The table below lists the mean nearest-neighbour distance and band gap of 7 sheets that contain yttrium, all calculated with r2SCAN in the unnamed plane-wave code.

| crystal | mean nearest-neighbour distance (Å) | band gap (eV) |
|---|---|---|
| YZrCl2 | 2.6998 | 0.0 |
| Y2Se2O | 2.5079 | 0.4 |
| YGe2SbS5 | 2.6798 | 1.0 |
| Y2Sb4Te9 | 3.0021 | 1.2 |
| YTe2I2 | 2.8752 | 1.3 |
| YSbTe2Se | 2.9400 | 1.4 |
| LuYCl6 | 2.5996 | 5.7 |

If we sort the crystals by mean nearest-neighbour distance, their band gap follows no clear pattern. The band gap ranges from 0.0 eV for YZrCl2 up to 5.7 eV for LuYCl6.